# Crystals of space group Pmmm that contain nickel and their calculated net spin moments per atom

For 17 crystals of space group Pmmm that contain nickel, the net spin moments per atom were obtained from PBEsol calculations carried out in FLEUR MaX-R8.1, and the results are compiled below. Structural relaxation was performed separately, using PBE, before the properties were computed. The values of the mean atomic mass are derived from the composition alone and are not results of the calculations.

<table>
<tr><th>crystal</th><th>net moment per atom (μB)</th><th>mean atomic mass (u)</th></tr>
<tr><td>MnFeNi2</td><td>1.862</td><td>57</td></tr>
<tr><td>Fe3CoNi2</td><td>1.765</td><td>57</td></tr>
<tr><td>Fe2NiPt</td><td>1.633</td><td>91</td></tr>
<tr><td>Fe2Co3Ni3</td><td>1.519</td><td>58</td></tr>
<tr><td>MnFeNi5Pt</td><td>1.229</td><td>75</td></tr>
<tr><td>Fe3Ni7Pt2</td><td>1.193</td><td>81</td></tr>
<tr><td>Co2NiPt</td><td>1.176</td><td>93</td></tr>
<tr><td>FeNiPdPt</td><td>1.170</td><td>104</td></tr>
<tr><td>Co2NiIr</td><td>1.014</td><td>92</td></tr>
<tr><td>FeNi2Pt3</td><td>0.918</td><td>126</td></tr>
<tr><td>CoNiPtRu</td><td>0.796</td><td>103</td></tr>
<tr><td>AlCo2Ni</td><td>0.689</td><td>51</td></tr>
<tr><td>Mn2Al4GaNi</td><td>0.588</td><td>43</td></tr>
<tr><td>Mn2ZnAl4Ni</td><td>0.553</td><td>43</td></tr>
<tr><td>MgMn2Al4Ni</td><td>0.547</td><td>38</td></tr>
<tr><td>CaNiSO</td><td>0.232</td><td>37</td></tr>
<tr><td>Ni2CuIr</td><td>0.000</td><td>93</td></tr>
</table>

Within this table, the net spin moment per atom shows no systematic dependence on the mean atomic mass.